The band gap on the k-point mesh and volume per atom in this table belong to 10 crystals of space group C2 and result from calculations with PBE+U in VASP. Zero stands for any gap under 0.1 eV. Unlike the other columns, the mean atomic mass comes from the chemical formula, not from a calculation.

\begin{tabular}{lrrr}
\hline
crystal & gap on the k-point mesh (eV) & mean atomic mass (u) & volume per atom (Å³) \\
\hline
Li5Ti2Ni5O12 & 0.6 & 25.7 & 9.0 \\
Li4FeOsO6 & 0.7 & 30.8 & 9.3 \\
TbFe3B4O12 & 2.5 & 28.1 & 10.3 \\
CrCuP2O7 & 0.0 & 26.3 & 11.2 \\
Ca4MnFe8O17 & 0.3 & 31.1 & 12.2 \\
Sr4Fe9O17 & 0.2 & 37.5 & 13.0 \\
Eu2Os3B5 & 0.0 & 92.9 & 14.6 \\
Sr6Gd2In4O15 & 1.9 & 57.0 & 16.6 \\
Sr4Cr6TeO16 & 1.2 & 38.7 & 17.6 \\
SrEu3Si2Ge6 & 0.0 & 86.3 & 25.2 \\
\hline
\end{tabular}

This set of crystals shows no clear link between mean atomic mass and band gap on the k-point mesh. Whether all of these crystals can be made is a question these calculations do not answer. Some exist only on paper.